**Calculated density and lattice parameter a for crystals of space group P2_1/c that contain phosphorus**

The table lists density and lattice parameter a for 9 crystals of space group P2_1/c that contain phosphorus, calculated with PET-OMAD-S in UPET 0.3.1. Only the mean atomic mass is not computed here. It is derived from the formula.

| crystal | mean atomic mass (u) | density (g/cm³) | a (Å) |
|---|---|---|---|
| RuPSe | 70.3 | 7.287 | 5.895 |
| OsP4 | 62.8 | 6.830 | 4.674 |
| HgP4 | 64.9 | 5.202 | 5.532 |
| AgP2 | 56.6 | 5.133 | 6.173 |
| RuP4 | 45.0 | 4.923 | 4.657 |
| CuP2 | 41.8 | 4.454 | 5.756 |
| BaPO3 | 43.3 | 4.092 | 6.206 |
| Zn3P2O8 | 29.7 | 3.994 | 5.042 |
| CdP4 | 47.3 | 3.904 | 5.263 |

The lattice parameter a spans 4.657 Å (RuP4) to 6.206 Å (BaPO3). The mean atomic mass and the lattice parameter a show no clear relation in this table.